**On the maximum gap near the Fermi level and defect formation energy of point defects in crystals that contain chlorine**

Calculations with PBEsol in Quantum ESPRESSO 7.5 yield the maximum gap near the Fermi level and defect formation energy of 11 point defects in crystals that contain chlorine, which the table collects.

```
crystal      crystal structure                                                                    defect  max. gap near the Fermi level (eV)  defect formation energy (eV)
LiCl                      Immm  Xe interstitial, −2% biaxial strain in the (110) plane, cell of 33 atoms                                 4.9                           5.7
K2PdCl4                 P4/mmm                                              Cl vacancy, cell of 27 atoms                                 1.7                           2.5
K4NaCl5                   C2/m                                         Li interstitial, cell of 31 atoms                                 4.9                           1.5
InCl                      Cmcm                                          H interstitial, cell of 25 atoms                                 0.5                           1.4
CsSr2AsCl2               P-6m2                                       Sr-on-Cs antisite, cell of 24 atoms                                 0.3                           1.2
CrH12IN4Cl2               C2/m                                        I-on-Cl antisite, cell of 40 atoms                                 2.0                           1.1
CsCl                 CsCl type                                          O interstitial, cell of 33 atoms                                 3.4                           1.0
Cs2LiSbCl6              P4/mmm                                          H interstitial, cell of 31 atoms                                 1.3                           0.7
CsKCl2                    Cmcm                                        Cs-on-K antisite, cell of 32 atoms                                 4.6                           0.2
NaAgBrCl                   R3m                                       Br-on-Cl antisite, cell of 28 atoms                                 2.1                           0.2
Sr3AsCl3                 Pm-3m                                         Cl interstitial, cell of 29 atoms                                 1.8                          -1.1
```

No tendency connects the defect formation energy with the maximum gap near the Fermi level among these crystals. All defects are taken as neutral. Their energies are given for atoms exchanged with the pure elements.